Using VASP 6.6.1 with MGGAC, the band gaps were calculated for 6 crystals that contain tin. The table below shows what came out. The atomic positions and cell shapes come from an earlier relaxation with r2SCAN+rVV10. The mean atomic mass is not a result of the calculations. It follows directly from the chemical formula.

\begin{tabular}{lrrr}
\hline
crystal & structure & mean atomic mass (u) & band gap (eV) \\
\hline
SnTe & Pnma & 123 & 0.6 \\
Sn2TeSe & Pmn2\_1 & 111 & 0.8 \\
SnPbO2 & Pbcm & 89 & 1.6 \\
SnPbO2 & Pma2 & 89 & 1.9 \\
SnO & Pbcm & 67 & 1.9 \\
SnS2 & P6\_3mc & 61 & 2.1 \\
\hline
\end{tabular}

The band gap spans a range from 0.6 eV for SnTe up to 2.1 eV for SnS2. These are the smallest and largest values in the table. There is a tendency in the table: where the mean atomic mass is higher, the band gap is usually smaller. It is a tendency, not a strict law, so some crystals may not follow it. On average, the band gap is 1.8 eV for the 3 crystals that contain oxygen and 1.2 eV for all the others.